Using VASP 6.6.1 and PBEsol, the defect formation energy and density of states near the Fermi level were calculated for 11 point defects in crystals that contain gallium, as listed in the table below.

| crystal | crystal structure | defect | defect formation energy (eV) | DOS within 0.4 eV of the Fermi level (states/eV per atom) |
|---|---|---|---|---|
| Ga2PN | R3m | P vacancy, cell of 27 atoms | 0.9 | 0.10 |
| Al4Ga2PN5 | P3m1 | P-on-Al antisite (site 4 of 4), cell of 36 atoms | 5.2 | 0.10 |
| GaBAsP | P3m1 | Ga interstitial, cell of 37 atoms | 2.0 | 0.13 |
| AlGa4Sb3As2 | R3m | Ga vacancy (site 1 of 4), cell of 29 atoms | 2.7 | 0.27 |
| Ga2Cu | P4/mmm | Ga vacancy, cell of 23 atoms | 1.2 | 0.31 |
| ZnAl2Ga2Pt | R3m | Pt-on-Zn antisite, cell of 24 atoms | −2.4 | 0.33 |
| GaAlP2 | P4/mmm | Al-on-P antisite (next to 4 Al and 2 Ga), cell of 32 atoms | 1.3 | 0.35 |
| Al2Ga | C2/m | Ga-on-Al antisite (next to 6 Al and 6 Ga), cell of 36 atoms | 0.1 | 0.40 |
| Al5Ga | C2/m | Al-on-Ga antisite, cell of 36 atoms | −0.1 | 0.41 |
| GaInTe2 | R-3m | Te-on-In antisite, cell of 28 atoms | 0.7 | 0.42 |
| Mg14GaMo | Amm2 | H interstitial, cell of 33 atoms | −0.5 | 0.51 |

As a rule, the density of states near the Fermi level goes down as the defect formation energy goes up, though not in every case. It does not hold for the Te-on-In antisite in GaInTe2 and the Pt-on-Zn antisite in ZnAl2Ga2Pt. Here the crystal with the higher defect formation energy, the Te-on-In antisite in GaInTe2 (0.7 eV against −2.4 eV), is also the one whose density of states near the Fermi level is higher (0.42 states/eV per atom against 0.33 states/eV per atom). The Ga vacancy in AlGa4Sb3As2 and the P vacancy in Ga2PN are a further exception. The Ga vacancy in AlGa4Sb3As2 has the higher defect formation energy (2.7 eV against 0.9 eV), yet its density of states near the Fermi level is higher (0.27 states/eV per atom against 0.10 states/eV per atom). Of all the crystals listed, the P-on-Al antisite in Al4Ga2PN5 comes out with the highest defect formation energy (5.2 eV), while the Pt-on-Zn antisite in ZnAl2Ga2Pt has the lowest (−2.4 eV). Averaged over the 4 crystals that contain phosphorus, the defect formation energy is 2.4 eV. For the rest it is 0.2 eV. The defects are neutral, and their energies are for atoms exchanged with the pure elements.